**Calculated volume per atom and formation energy for crystals that contain yttrium**

The values in the following table, the volume per atom and formation energy of 17 crystals that contain yttrium, were obtained from optB88-vdW calculations in SIESTA. The mean atomic mass needs no calculation of the crystal, since it follows from the formula alone.

| crystal | structure | volume per atom (Å³) | mean atomic mass (u) | formation energy (eV/atom) |
|---|---|---|---|---|
| YInSi2O7 | C2 | 12.76 | 34 | -2.9015 |
| YScO3 | C2/m | 12.51 | 36 | -3.8923 |
| LuYAl2O6 | P-3m1 | 11.85 | 41 | -3.5761 |
| YScIn2N4 | Pmm2 | 13.23 | 52 | -1.1255 |
| Y2TiPbO6 | R32 | 15.10 | 53 | -3.0324 |
| Y4PN3 | Pm-3m | 16.92 | 54 | -1.8240 |
| LaYO3 | P3m1 | 15.20 | 55 | -3.8397 |
| LaYO3 | C2/m | 15.25 | 55 | -3.8399 |
| Y2PN | P4/mmm | 18.99 | 56 | -1.6673 |
| Y2ZrPbO6 | R32 | 15.21 | 57 | -3.1412 |
| RbYCdN2 | P222 | 24.59 | 63 | -0.5556 |
| LiYZn4Ge4 | P4mm | 19.29 | 65 | -0.1862 |
| CsRbY2Cd2N4 | P222 | 25.12 | 68 | -0.5700 |
| YTaBr7Cl | P1 | 31.52 | 86 | -1.7568 |
| Y4PTe3 | Pm-3m | 27.76 | 96 | -1.4382 |
| Y3Zn2Tl | P-3m1 | 24.07 | 100 | -0.3782 |
| YSb | rock salt | 29.73 | 105 | -1.2576 |

The mean atomic mass and the volume per atom largely go together: a higher mean atomic mass usually comes with a larger volume per atom. LuYAl2O6 and YInSi2O7 provide a counterexample. The mean atomic mass of LuYAl2O6 is higher (41 u against 34 u), but the volume per atom of LuYAl2O6 is smaller (11.85 Å³ against 12.76 Å³). Calculations of this kind do not tell us whether all of these crystals can actually be made, and some of them exist only on paper.